The table lists the maximum gap near the Fermi level and change in volume per atom of 13 point defects in crystals that contain arsenic, calculated with PBEsol in the unnamed plane-wave code.

```
crystal       crystal structure                      defect  max. gap near the Fermi level (eV)  change in volume (%)
RbKAs2F12                   P-1  Ge-doped, cell of 32 atoms                                 5.3                  0.67
Al5As2P3                  I-4m2  Zn-doped, cell of 50 atoms                                 1.2                 −0.13
Al3InAs3P                    Pm  Zn-doped, cell of 32 atoms                                 1.1                 −0.38
Mg2Si2AsP3                   C2  Te-doped, cell of 64 atoms                                 1.1                  0.41
MgSnAsP              I2_12_12_1  Ca-doped, cell of 40 atoms                                 0.9                  1.40
ZnCdSi2As4                  I-4  Tl-doped, cell of 40 atoms                                 0.7                  1.27
Al2AsP                     P3m1   N-doped, cell of 48 atoms                                 0.5                 −2.57
CdSiAs2                   I-42d  Ge-doped, cell of 32 atoms                                 0.4                  0.24
Al3In3Sb5As                Pmm2  Ga-doped, cell of 24 atoms                                 0.4                 −1.61
YAlAsP                     Pmm2                      10% Si                                 0.3                 −0.98
Al2GaInSbAs3                 P1                    16.7% Ge                                 0.3                 −0.95
InAgAsCl                   P3m1                      25% Zn                                 0.2                 −4.55
In6SbAs2P3                 P31m   O-doped, cell of 36 atoms                                 0.2                 −2.03
```

On the whole, the maximum gap near the Fermi level and the change in volume per atom rise together: where the maximum gap near the Fermi level is larger, the change in volume per atom is mostly larger too. Zn-doped Al5As2P3 and Tl-doped ZnCdSi2As4 go against this tendency. The maximum gap near the Fermi level of Zn-doped Al5As2P3 is larger (1.2 eV against 0.7 eV), while its change in volume per atom is smaller: −0.13 % against 1.27 %. The same holds for N-doped Al2AsP and Al2GaInSbAs3 with 16.7% Ge: although N-doped Al2AsP has a larger maximum gap near the Fermi level, 0.5 eV compared with 0.3 eV, its change in volume per atom (−2.57 %) is smaller than that of Al2GaInSbAs3 with 16.7% Ge (−0.95 %).